## Crystals of two elements: calculated net spin moment per atom and density

Calculations with PBEsol+U in the unnamed code supply the net spin moment per atom and density of the 8 crystals of two elements gathered in the following table. The mean atomic mass is given by the chemical formula alone and was not calculated.

```
crystal             net moment per atom (μB)  mean atomic mass (u)  density (g/cm³)
MnSe (rock salt)                       0.000                 66.95             5.46
MnTe (R-3m)                            0.000                 91.27             6.03
MnS (R-3m)                             0.000                 43.50             4.08
VO2 (P4_2/mnm)                         0.333                 27.65             4.67
PrO2 (fluorite)                        0.333                 57.64             7.14
GdRu3 (Cu3Au type)                     1.580                115.11            11.89
GdIr3 (Cu3Au type)                     1.740                183.48            18.67
GdPt3 (Cu3Au type)                     1.756                185.62            18.05
```

Averaged over the 3 crystals that contain gadolinium, the net spin moment per atom comes to 1.692 μB, while the others average 0.133 μB. Where the density is higher, the net spin moment per atom is usually larger too. An exception appears with MnTe and VO2. Although MnTe has the higher density (6.03 g/cm³ against 4.67 g/cm³), its net spin moment per atom of 0.000 μB is smaller than the 0.333 μB of VO2.